## Calculated effective hole mass, formation energy and band gap of crystals of four elements

We calculated the effective hole mass, formation energy and band gap of 14 crystals of four elements with r2SCAN in GPAW and give the results in the table. The mean atomic mass needs no calculation of the crystal. It is fixed by the chemical formula.

```
crystal             hole mass (mₑ)  formation energy (eV/atom)  mean atomic mass (u)  band gap (eV)
SrTiAl2O6 (I-42m)            1.065                     −3.0444                    29          1.720
HfAl2PbO6 (P4/mmm)           0.471                     −2.7017                    54          2.531
Mg3ZnCd2O6 (Pm)              0.888                     −2.0424                    38          1.367
NbInPb2O6 (P4/mmm)           0.665                     −1.9269                    72          1.276
Y6ScAlN8 (P2/m)              0.400                     −1.8142                    45          0.613
MgZnCd4S6 (P3m1)             0.527                     −0.9750                    61          1.876
Al2GaInS6 (R3)               0.663                     −0.9544                    43          2.167
Mg2Hg2SeS3 (P3m1)            0.337                     −0.9067                    78          0.967
Mg2Cd3Hg3S8 (P222)           0.374                     −0.8167                    78          1.365
GaInCdS4 (Ama2)              0.720                     −0.8123                    61          1.668
Pb7Te3Se3S (Cm)              0.163                     −0.5768                   150          0.762
MgGeAsP (P-4)                0.251                     −0.3827                    51          1.587
Cd2Sn2AsP3 (C2)              0.118                     −0.1886                    79          0.559
Ge6SnPbTe8 (Cm)              0.217                     −0.1090                   111          0.640
```

The largest effective hole mass in the set belongs to SrTiAl2O6 at 1.065 mₑ, the smallest to Cd2Sn2AsP3 at 0.118 mₑ. As a tendency, the crystals with the higher formation energies are those with the smaller effective hole masses, with some exceptions. One case against the tendency: GaInCdS4 has a formation energy of −0.8123 eV/atom and Y6ScAlN8 one of −1.8142 eV/atom, but the effective hole mass of GaInCdS4 (0.720 mₑ) is larger than that of Y6ScAlN8 (0.400 mₑ). These calculations say nothing about whether each crystal can be made, and some of them exist only on paper.